The table lists the band gap and ionisation energy of 16 single layers. All values were calculated with SCAN in VASP 6.6.1.

| crystal | band gap (eV) | ionisation energy (eV) |
|---|---|---|
| ZnCl2 | 5.327 | 8.17 |
| KI | 4.768 | 6.01 |
| GeO | 3.015 | 5.99 |
| InI | 2.613 | 5.15 |
| MgAl2S4 | 2.542 | 5.57 |
| SnO | 2.456 | 5.65 |
| PtS2 | 2.203 | 6.65 |
| PtSe2 | 1.692 | 5.91 |
| Bi2S3 | 1.344 | 6.64 |
| GeBi2Te4 | 1.079 | 5.29 |
| ZrHfSe4 | 0.849 | 5.94 |
| Sb2Te3 | 0.788 | 5.03 |
| PtTe2 | 0.788 | 4.77 |
| GeSb2Te4 | 0.738 | 5.01 |
| HfPtSe4 | 0.600 | 5.47 |
| CdO | 0.245 | 4.67 |

The table shows a trend. Where the band gap is larger, the ionisation energy is mostly higher. One exception is InI. It has a larger band gap than ZrHfSe4 (2.613 eV against 0.849 eV), but its ionisation energy is lower (5.15 eV against 5.94 eV). The band gap is largest for ZnCl2 and smallest for CdO. The values are 5.327 eV and 0.245 eV.